**Calculated surface energy and work function for films that contain tin**

For 15 films that contain tin, I give the surface energy and work function below. These are calculated values, obtained with PBE as implemented in VASP.

```
crystal         crystal structure    film  surface energy (J/m²)  work function (eV)
Sn3Bi2(0001)                P-3m1   7.0 Å                  0.143                3.86
GeSn2C(11-20)                P3m1   5.9 Å                  0.305                4.09
Si2GeSn(110)               P4/mmm   8.2 Å                  0.388                4.37
Sn4As3(10-11)                R-3m   3.6 Å                  0.486                4.39
CuSnAs2(110)                I-42d   4.1 Å                  0.525                5.03
IrSn4(110)                   Ccce   8.4 Å                  0.710                4.18
LaAu2Sn(110)              Heusler  10.3 Å                  0.713                3.63
Cu2AgSn(100)                 Ama2   6.7 Å                  0.758                4.46
CuPtSn2(010)                 Pnnm   7.1 Å                  0.818                4.09
MgSnN2(11-20)               P-6m2   7.5 Å                  0.975                4.61
Si2Ge2SnC(100)               Imm2   7.7 Å                  1.048                4.75
ZnSnN2(100)                Pca2_1  14.8 Å                  1.127                5.00
SnO2(001)                I4_1/amd   5.2 Å                  1.369                6.33
Nb2VSn(010)                  Ama2   7.3 Å                  1.999                4.44
Mg2SiSnN4(100)                I-4  11.8 Å                  2.768                5.33
```

The work function and the surface energy tend to rise together in this table. Compare CuSnAs2(110) with Nb2VSn(010): CuSnAs2(110) has the larger work function (5.03 eV versus 4.44 eV), but a surface energy (0.525 J/m²) that is lower than that of Nb2VSn(010) (1.999 J/m²).

Cu2AgSn(100) and Nb2VSn(010) have nearly the same work function (4.46 eV and 4.44 eV), but clearly different surface energies: 0.758 J/m² and 1.999 J/m². The work function is largest for SnO2(001) and smallest for LaAu2Sn(110), at 6.33 eV and 3.63 eV respectively.